**Data on films with (010) faces: minimum direct gap and electron affinity**

The table below lists the minimum direct gap and electron affinity of 10 films with (010) faces, all calculated with HSE06 in VASP 6.6.1. Before these calculations, all structures were relaxed with r2SCAN.

```
crystal         crystal structure    film  minimum direct gap (eV)  electron affinity (eV)
YCN(010)                     C2/m   7.4 Å                     1.14                     2.2
Ca2Ge(010)                   Pnma   7.2 Å                     0.40                     3.0
OsP2(010)                    Pnnm  14.7 Å                     1.32                     4.7
V2CdO6(010)                  C2/m   7.2 Å                     4.36                     4.2
TiO2(010)                    Pbca   4.6 Å                     5.06                     4.1
ZrGeO4(010)                P2_1/c   4.7 Å                     4.58                     4.0
PbTe(010)               NiAs type  11.6 Å                     0.79                     4.2
MgSc2GeO6(010)             P2_1/c  10.6 Å                     4.63                     2.8
NbVO5(010)                     Cm   3.7 Å                     3.78                     4.2
In3SbAsP(010)                  Cm   6.6 Å                     1.45                     4.2
```

At one end of the range stands OsP2(010), whose electron affinity of 4.7 eV is the largest in the table, and at the other end YCN(010), with 2.2 eV. The values give no clear sign that the electron affinity depends on the minimum direct gap here.